**Crystals of two elements: density of states near the Fermi level, volume per atom, density and Fermi velocity**

This memo reports density of states near the Fermi level, volume per atom, density and Fermi velocity for 13 crystals of two elements. All values come from LDA calculations in SIESTA.

```
crystal,DOS within 0.2 eV of the Fermi level (states/eV per atom),volume per atom (Å³),density (g/cm³),mean Fermi velocity (×10⁵ m/s)
HfO (rock salt),0.45,11.22,14.4,7.7
NiSi (Pmmn),0.27,11.03,6.5,5.9
BeAu (R-3m),0.30,12.81,13.3,9.5
NiRu3 (Pmm2),0.98,12.49,12.0,3.7
Al2Pt (I4/mmm),0.23,14.67,9.4,9.7
PtSi (NiAs type),0.35,15.52,11.9,8.7
AlSb (NiAs type),0.39,22.90,5.4,7.3
TaC (WC type),0.79,11.09,14.4,3.9
Re2W (I4/mmm),0.84,14.82,20.8,6.7
InSb (rock salt),0.61,27.00,7.3,10.0
InCd3 (Cu3Au type),0.31,20.89,9.0,14.9
CuSn3 (C2/m),0.44,22.24,7.8,11.6
CuMo3 (Cu3Au type),0.57,14.04,10.4,6.3
```

- In general, where the Fermi velocity is higher, the volume per atom is larger too.
- Compare Al2Pt and AlSb. The Fermi velocity of Al2Pt is higher, 9.7 ×10⁵ m/s against 7.3 ×10⁵ m/s, yet its volume per atom of 14.67 Å³ is smaller than the 22.90 Å³ of AlSb.
- HfO also breaks the pattern. It has the higher Fermi velocity (7.7 ×10⁵ m/s against 6.3 ×10⁵ m/s for CuMo3), yet its volume per atom is smaller (11.22 Å³ against 14.04 Å³).
- The volume per atom ranges from 11.03 Å³ for NiSi up to 27.00 Å³ for InSb.